# Comparison of films that contain sodium by density of states near the Fermi level, work function and mean nearest-neighbour distance

The table lists the density of states near the Fermi level, work function and mean nearest-neighbour distance of 7 films that contain sodium, calculated with r2SCAN in VASP.

```json
[
  {"crystal": "NaBi(110)", "crystal structure": "P4/mmm", "film": "14.4 Å", "DOS within 0.2 eV of the Fermi level (states/eV per atom)": 0.4, "work function (eV)": 3.067, "mean nearest-neighbour distance (Å)": 3.271},
  {"crystal": "NaCu4S4(11-20)", "crystal structure": "P-3m1", "film": "3.8 Å", "DOS within 0.2 eV of the Fermi level (states/eV per atom)": 0.2, "work function (eV)": 4.307, "mean nearest-neighbour distance (Å)": 2.194},
  {"crystal": "Na6ZnGe2(010)", "crystal structure": "C2/m", "film": "7.8 Å", "DOS within 0.2 eV of the Fermi level (states/eV per atom)": 0.3, "work function (eV)": 3.083, "mean nearest-neighbour distance (Å)": 2.767},
  {"crystal": "NaAlGe(100)", "crystal structure": "P4/nmm", "film": "10.4 Å", "DOS within 0.2 eV of the Fermi level (states/eV per atom)": 0.1, "work function (eV)": 3.607, "mean nearest-neighbour distance (Å)": 2.736},
  {"crystal": "NaAlSi(100)", "crystal structure": "P4/nmm", "film": "6.2 Å", "DOS within 0.2 eV of the Fermi level (states/eV per atom)": 0.3, "work function (eV)": 3.876, "mean nearest-neighbour distance (Å)": 2.701},
  {"crystal": "Th3Na(111)", "crystal structure": "Cu3Au type", "film": "5.7 Å", "DOS within 0.2 eV of the Fermi level (states/eV per atom)": 1.5, "work function (eV)": 3.489, "mean nearest-neighbour distance (Å)": 3.366},
  {"crystal": "NaLi(110)", "crystal structure": "–", "film": "10 Å, Na at the surface", "DOS within 0.2 eV of the Fermi level (states/eV per atom)": 0.5, "work function (eV)": 3.219, "mean nearest-neighbour distance (Å)": 2.965}
]
```

Ordered by mean nearest-neighbour distance, the crystals fall roughly into the same order of density of states near the Fermi level. One departure from this trend concerns NaBi(110) and NaLi(110). Although the mean nearest-neighbour distance of NaBi(110) is larger (3.271 Å versus 2.965 Å), its density of states near the Fermi level is lower (0.4 states/eV per atom versus 0.5 states/eV per atom). Th3Na(111) has the highest density of states near the Fermi level in the table, at 1.5 states/eV per atom, and NaAlGe(100) the lowest, at 0.1 states/eV per atom.